Calculations with PBE in the unnamed code gave the density and volume per atom of 11 elemental crystals, which the table reports.

| crystal | density (g/cm³) | volume per atom (Å³) |
|---|---|---|
| Hf (P3_121) | 13.3 | 22.4 |
| Tl (I4/mmm) | 10.8 | 31.4 |
| Bi (R-3m) | 9.4 | 36.8 |
| Sn (Cmme) | 7.2 | 27.2 |
| Sb (I4_1/amd) | 6.9 | 29.5 |
| Sb (P-1) | 5.8 | 34.9 |
| C (diamond) | 3.5 | 5.7 |
| Be (Pm-3) | 1.7 | 8.7 |
| C (P4_2/mcm) | 1.6 | 12.6 |
| Na (fcc) | 1.0 | 37.0 |
| Na (Cmcm) | 1.0 | 37.0 |

For Bi and Na (Cmcm), the volume per atom nearly coincides (36.8 Å³, 37.0 Å³), while the density separates them (9.4 g/cm³, 1.0 g/cm³). In this set, the density does not follow the volume per atom in any clear way. The density follows from two quantities: mean atomic mass in u and volume per atom in Å³. Their ratio, times 1.6605, is the density in g/cm³.